In this table, 8 crystals of two elements appear with their bulk modulus, refractive index and Young's modulus. None of the numbers were measured. All were calculated with PBEsol in the unnamed code.

```
crystal	structure	bulk modulus (GPa)	long-wavelength refractive index	Young's modulus (GPa)
ZrO2	Pbca	177.95	2.2	178.5
Nb2O5	Pbam	21.00	2.1	44.7
HfO2	Pbca	194.70	2.1	202.1
ZrO2	P4_2/mnm	210.29	2.3	246.9
SrO	NiAs type	90.10	2.0	122.9
ZrO2	Pnma	117.85	2.5	67.2
Y2Se3	P-3m1	60.76	3.0	40.6
TiO2	P4_2/mnm	228.09	2.8	288.8
```

Of all entries, TiO2 has the highest Young's modulus (288.8 GPa) and Y2Se3 the lowest (40.6 GPa). Sorting by Young's modulus brings out a trend: the bulk modulus is mostly higher where the Young's modulus is higher, even if not in every case. One exception is Nb2O5: its Young's modulus is higher than that of Y2Se3 (44.7 GPa against 40.6 GPa), yet its bulk modulus is lower, at 21.00 GPa against 60.76 GPa.